For 7 point defects in crystals that contain sodium, we report the change in volume per atom and distance to the site's neighbours as obtained from calculations with r2SCAN, run in VASP 6.6.1.

| crystal | crystal structure | defect | change in volume (%) | mean distance to neighbours (Å) |
|---|---|---|---|---|
| NaBiO3 | R-3 | Ag-doped, cell of 30 atoms | 0.6 | 2.458 |
| KNaAl2Ge2 | P4mm | 25% Si | -0.5 | 2.556 |
| Na4AgCl5 | Immm | S-doped, cell of 30 atoms | -0.7 | 2.684 |
| NaCrSe2 | R-3m | 14.3% Mg | 0.9 | 2.695 |
| Cs2NaLaCl6 | Fm-3m | Br-doped, cell of 30 atoms | 1.0 | 2.883 |
| NaGe5 | P-42_1m | 5% In | 2.2 | 2.956 |
| NaCuAs | P6_3/mmc | Zr-doped, cell of 24 atoms | -5.3 | 2.990 |

The change in volume per atom ranges from -5.3 % for Zr-doped NaCuAs up to 2.2 % for NaGe5 with 5% In. The distances to the site's neighbours do not follow the changes in volume per atom in any clear way across this set.